Below are the defect formation energy and maximum shift of a host atom of 12 point defects in crystals that contain sulfur, each obtained from an optB88-vdW calculation in CP2K 2026.2.

| crystal | crystal structure | defect | defect formation energy (eV) | max. shift of a host atom (Å) |
|---|---|---|---|---|
| ReMo3S8 | Pmm2 | Mo vacancy (site 3 of 3), cell of 23 atoms | 6.271 | 0.058 |
| Zn3HgS4 | Pm | Zn vacancy (site 3 of 3), +2% biaxial strain in the (010) plane, cell of 31 atoms | 3.737 | 0.278 |
| WS2 | P6_3/mmc | S vacancy, cell of 23 atoms | 3.515 | 0.052 |
| Pt3Se4S2 | P3m1 | Pt vacancy (site 3 of 3), cell of 35 atoms | 3.502 | 0.244 |
| NbSnS4 | P-3m1 | Sn vacancy, cell of 23 atoms | 2.862 | 1.026 |
| W2Te2SeS | P3m1 | W vacancy (next to 3 S and 3 Te), cell of 23 atoms | 2.842 | 0.352 |
| PtSnS4 | P-3m1 | S vacancy (next to 3 Pt), cell of 23 atoms | 2.435 | 0.039 |
| Pb3Se2S | Immm | Se vacancy, cell of 29 atoms | 2.316 | 0.124 |
| Zn2Hg2SeS3 | P3m1 | S vacancy (next to 1 Hg and 3 Zn), cell of 31 atoms | 2.008 | 1.726 |
| PdSeS | P2_1/c | Se vacancy, cell of 23 atoms | 1.419 | 0.636 |
| WMoTeS3 | P3m1 | Mo-on-W antisite, cell of 24 atoms | −0.158 | 0.013 |
| ZrMoS4 | P-6m2 | Zr-on-Mo antisite, cell of 24 atoms | −1.612 | 0.090 |

No clear relation between the maximum shift of a host atom and the defect formation energy is seen in this table. The highest defect formation energy belongs to the Mo vacancy in ReMo3S8, at 6.271 eV. The lowest defect formation energy belongs to the Zr-on-Mo antisite in ZrMoS4, at −1.612 eV. Defects are neutral. Energies refer to atoms exchanged with the pure elements.